Below are the gap between filled and empty levels and change in volume per atom of 9 point defects in crystals that contain boron. All values come from calculations with PBEsol in VASP 6.6.1.

```
crystal,crystal structure,defect,gap between filled and empty levels (eV),change in volume (%)
CsBC7,Amm2,14.3% P,0.0,12.71
LiBO2,I-42d,12.5% Zn,0.1,6.32
BaGeB2O6,R-3,25% Al,3.3,4.23
Ga2B3N5,Cm,"Sn-doped, cell of 30 atoms",0.0,3.07
GaB4P2N3,R3m,"Pb-doped, cell of 40 atoms",0.0,3.06
BN,zinc blende,"Al-doped, cell of 54 atoms",4.1,2.70
SiB3,Imma,"Sn-doped, cell of 32 atoms",1.0,2.45
LaB2ClO4,P-1,"N-doped, cell of 32 atoms",0.5,0.43
AlBAs2,P-4m2,16.7% Si,0.0,-1.10
```

Sorting the crystals by gap between filled and empty levels leaves the change in volume per atom without any clear order, so the two appear unrelated in this set.